Values of Young's modulus, mean nearest-neighbour distance and transverse speed of sound for 18 crystals of four elements. They were calculated in UPET with PET-MAD-S 1.6.

| crystal | Young's modulus (GPa) | mean nearest-neighbour distance (Å) | transverse speed of sound (km/s) |
|---|---|---|---|
| HfTi2NbN4 (P2/m) | 331.88 | 2.1540 | 3.918 |
| Mg3Hg3Te4Se2 (P3m1) | 36.76 | 2.7325 | 1.535 |
| Al3GaB2N6 (P31m) | 377.34 | 1.7045 | 6.157 |
| TaNbMoP3 (Amm2) | 280.22 | 2.4954 | 3.688 |
| VWSi3Ge (Cm) | 357.95 | 2.5719 | 4.338 |
| SrAgBiSe3 (P2_1/m) | 50.50 | 2.8632 | 1.746 |
| Sc6GaInN8 (Fmm2) | 184.44 | 2.0816 | 3.986 |
| YScInN3 (Imm2) | 268.84 | 2.2970 | 4.145 |
| ZrHfSi2C4 (Cm) | 161.97 | 1.9537 | 3.132 |
| CaCuAuSn2 (P2/c) | 57.53 | 2.7470 | 1.646 |
| Cd2Ge2AsP3 (C2) | 85.65 | 2.4072 | 2.623 |
| Ba4HCl4F3 (I-42m) | 48.47 | 2.8443 | 2.048 |
| Cs2CdHgCl6 (Fm-3m) | 32.39 | 2.8478 | 1.641 |
| VW2Si4Ge2 (Fmmm) | 364.16 | 2.5920 | 4.128 |
| Na2LiBi3S6 (P2/m) | 85.56 | 2.7195 | 2.496 |
| Mg4Te2SeS (Cm) | 42.81 | 2.5768 | 2.193 |
| Al2GaSb2As (Cm) | 80.43 | 2.5377 | 2.657 |
| Ge2Sn4Te3Se3 (P2/m) | 67.18 | 3.0187 | 2.099 |

- The mean nearest-neighbour distance of Ge2Sn4Te3Se3 is 3.0187 Å, the largest here. The mean nearest-neighbour distance of Al3GaB2N6 is 1.7045 Å, the smallest here.
- A larger mean nearest-neighbour distance mostly goes with a lower transverse speed of sound in this table.
- Compare VWSi3Ge with ZrHfSi2C4. VWSi3Ge has the larger mean nearest-neighbour distance (2.5719 Å against 1.9537 Å), but its transverse speed of sound is higher (4.338 km/s against 3.132 km/s).
- Compare VWSi3Ge with Mg4Te2SeS. Mean nearest-neighbour distance: 2.5719 Å and 2.5768 Å, nearly the same. Transverse speed of sound: 4.338 km/s and 2.193 km/s, clearly different.